### The minimum direct gap, ionisation energy and electron affinity of films that contain aluminium

This table covers 11 films that contain aluminium. Their minimum direct gap, ionisation energy and electron affinity were obtained from calculations with PBEsol in GPAW.

| crystal | crystal structure | film | minimum direct gap (eV) | ionisation energy (eV) | electron affinity (eV) |
|---|---|---|---|---|---|
| AlGaSbAs(11-20) | R3m | 8.4 Å | 1.01 | 4.93 | 4.14 |
| AlBBiAs(11-20) | R3m | 3.9 Å | 1.25 | 5.00 | 3.94 |
| AlBSbAs(11-20) | R3m | 3.8 Å | 1.33 | 5.32 | 4.07 |
| Al4GaAs5(010) | Imm2 | 10.1 Å | 1.37 | 5.24 | 4.53 |
| AlInP2(010) | Pmc2_1 | 20.8 Å | 1.63 | 5.34 | 4.00 |
| ScAl2InN4(11-20) | P3m1 | 6.6 Å | 1.63 | 4.95 | 3.32 |
| Al2GaAs3(100) | I-4m2 | 4.0 Å | 1.80 | 5.53 | 3.79 |
| AlTlSeS(11-20) | R3m | 5.5 Å | 2.21 | 5.45 | 3.42 |
| LiAlS2(11-20) | R3m | 7.5 Å | 2.63 | 6.11 | 3.62 |
| Al2S3(10-10) | R-3c | 5.2 Å | 2.99 | 6.66 | 3.78 |
| YAlO3(100) | Pnma | 5.3 Å | 3.28 | 5.80 | 2.52 |

Of all entries, the largest minimum direct gap belongs to YAlO3(100) (3.28 eV) and the smallest minimum direct gap to AlGaSbAs(11-20) (1.01 eV). Crystals with a higher ionisation energy generally have a larger minimum direct gap as well. AlBSbAs(11-20) has a higher ionisation energy than ScAl2InN4(11-20) (5.32 eV against 4.95 eV), yet its minimum direct gap is smaller, at 1.33 eV against 1.63 eV. Averaged over the 5 crystals that contain arsenic, the minimum direct gap is 1.35 eV, compared with 2.40 eV for the remaining entries.